**Crystals that contain selenium: effective hole mass, effective electron mass, minimum direct gap and mean nearest-neighbour distance**

Using VASP 6.6.1 with PBEsol, effective hole mass, effective electron mass, minimum direct gap and mean nearest-neighbour distance were computed for 10 crystals that contain selenium, and these values make up the table below.

```
crystal     structure  hole mass (mₑ)  electron mass (mₑ)  minimum direct gap (eV)  mean nearest-neighbour distance (Å)
Pb4Te2SeS         R3m            0.58               0.660                      1.2                                2.891
NaYbSe2          R-3m            0.37               0.459                      2.8                                2.846
Rb2SeI3Cl3        R3m            0.87               0.407                      1.5                                2.809
Mg6TeSe3S2         Pm            0.53               0.204                      1.7                                2.515
MgZnAl4Se8      F-43m            0.55               0.189                      1.7                                2.507
Zn2Sn2SeS3       P3m1            0.50               0.466                      1.2                                2.454
Ga2TeSe2           P1            0.27               0.131                      1.1                                2.435
Zn3SeS2            R3            0.36               0.148                      1.7                                2.339
Zn5SeS4           R3m            0.39               0.154                      1.6                                2.331
CuBSe2          I-42d            0.33               0.422                      1.4                                2.151
```

Next, set effective hole mass against mean nearest-neighbour distance. On the whole, the crystals with a larger effective hole mass are those with a larger mean nearest-neighbour distance. Compare MgZnAl4Se8 with NaYbSe2. With 0.55 mₑ against 0.37 mₑ, MgZnAl4Se8 has the larger effective hole mass, and still its mean nearest-neighbour distance is smaller: 2.507 Å against 2.846 Å.